# Calculated longitudinal speed of sound and mean nearest-neighbour distance of crystals of space group C2/m

Below are calculated values of longitudinal speed of sound and mean nearest-neighbour distance for 14 crystals of space group C2/m. All calculations used PET-OMAD-S in UPET.

```
crystal    longitudinal speed of sound (km/s)  mean nearest-neighbour distance (Å)
Sr                                       2.67                               4.1886
GeSn2Te4                                 3.28                               2.9219
TaNbW2                                   4.42                               2.7773
Cd4TeSe2S                                3.76                               2.7592
Ge4SnSe4S                                4.15                               2.7361
Mg3SbAs                                  4.42                               2.7156
Cu3AuSn4                                 3.70                               2.5872
VMoSi4                                   8.33                               2.5532
SiGe2                                    5.40                               2.3825
ZrTa3C4                                  6.27                               2.2212
ZrNbN2                                   7.51                               2.2109
Ta2NbW2C5                                5.99                               2.1682
HfMo3N4                                  7.28                               2.1641
Hf4Ti3N7                                 6.57                               2.1547
```

The mean nearest-neighbour distance and the longitudinal speed of sound tend to move in opposite directions. Where the mean nearest-neighbour distance is larger, the longitudinal speed of sound is mostly lower. The tendency does not hold for VMoSi4 and Ta2NbW2C5. Although VMoSi4 has the larger mean nearest-neighbour distance, 2.5532 Å against 2.1682 Å, its longitudinal speed of sound of 8.33 km/s is higher than the 5.99 km/s of Ta2NbW2C5. The 3 crystals that contain nitrogen have a mean longitudinal speed of sound of 7.12 km/s. The others average 4.76 km/s. The mean nearest-neighbour distance of Cu3AuSn4, 2.5872 Å, is close to that of VMoSi4, 2.5532 Å. Their longitudinal speeds of sound differ clearly: 3.70 km/s against 8.33 km/s. The longitudinal speed of sound ranges from 2.67 km/s for Sr to 8.33 km/s for VMoSi4.